The table lists outward shift of the neighbours and defect formation energy for 8 magnesium vacancies in crystals that contain magnesium, all calculated with r2SCAN in VASP 6.6.1.

```json
[
  {"crystal": "LuMg", "crystal structure": "CsCl type", "defect": "Mg vacancy, cell of 31 atoms", "mean outward shift of neighbours (Å)": -0.06, "defect formation energy (eV)": 1.73},
  {"crystal": "MgCu2", "crystal structure": "cubic Laves", "defect": "Mg vacancy, cell of 23 atoms", "mean outward shift of neighbours (Å)": -0.01, "defect formation energy (eV)": 1.61},
  {"crystal": "LaMgNi4", "crystal structure": "F-43m", "defect": "Mg vacancy, cell of 23 atoms", "mean outward shift of neighbours (Å)": 0.02, "defect formation energy (eV)": 0.44},
  {"crystal": "Mg6SbAs3", "crystal structure": "Cm", "defect": "Mg vacancy (site 1 of 6), cell of 29 atoms", "mean outward shift of neighbours (Å)": 0.04, "defect formation energy (eV)": 2.39},
  {"crystal": "LiMgAs", "crystal structure": "half-Heusler", "defect": "Mg vacancy, cell of 23 atoms", "mean outward shift of neighbours (Å)": 0.05, "defect formation energy (eV)": 3.70},
  {"crystal": "MgS", "crystal structure": "rock salt", "defect": "Mg vacancy, cell of 31 atoms", "mean outward shift of neighbours (Å)": 0.07, "defect formation energy (eV)": 6.02},
  {"crystal": "Mg3ZnO4", "crystal structure": "Pm-3m", "defect": "Mg vacancy, cell of 31 atoms", "mean outward shift of neighbours (Å)": 0.12, "defect formation energy (eV)": 8.12},
  {"crystal": "Mg2SeS", "crystal structure": "R3m", "defect": "Mg vacancy (next to 3 S and 1 Se), cell of 31 atoms", "mean outward shift of neighbours (Å)": 0.21, "defect formation energy (eV)": 6.13}
]
```

Of all entries, the Mg vacancy in Mg2SeS shows the largest outward shift of the neighbours (0.21 Å) and the Mg vacancy in LuMg the smallest (-0.06 Å). On the whole, crystals with a larger outward shift of the neighbours also have a higher defect formation energy, though not without exception. Against the trend, the Mg vacancy in LaMgNi4 has a defect formation energy of 0.44 eV, lower than the 1.73 eV of the Mg vacancy in LuMg, even though its outward shift of the neighbours of 0.02 Å is larger than the -0.06 Å of the Mg vacancy in LuMg.

The defect energies are for neutral defects, with atoms exchanged with the pure elements.